## Results for crystals that contain tin: minimum direct gaps

For 9 crystals that contain tin, the minimum direct gaps were calculated with HSE06@PBE, using GPAW. The values are collected below. These values rest on structures relaxed earlier with rev-vdW-DF2. Mean atomic masses are given for comparison. They follow from the formula and are not an output of the calculations.

```
crystal,structure,mean atomic mass (u),minimum direct gap (eV)
SnSe2,CdI2 type,92,1.41
GeSnSe2,Cmc2_1,87,0.38
GeSnTeS,R3m,88,0.52
Zn2SnTe3,P3m1,105,1.55
GeSnF4,P4/nmm,45,3.77
SnIBr,P3m1,109,2.54
GeSn3S4,Cm,70,1.50
PtSnP2Se6,C2,85,1.31
ZnSnTe2,R3m,110,0.67
```

The minimum direct gap ranges from 0.38 eV for GeSnSe2 up to 3.77 eV for GeSnF4. There is no clear connection here between the mean atomic mass and the minimum direct gap.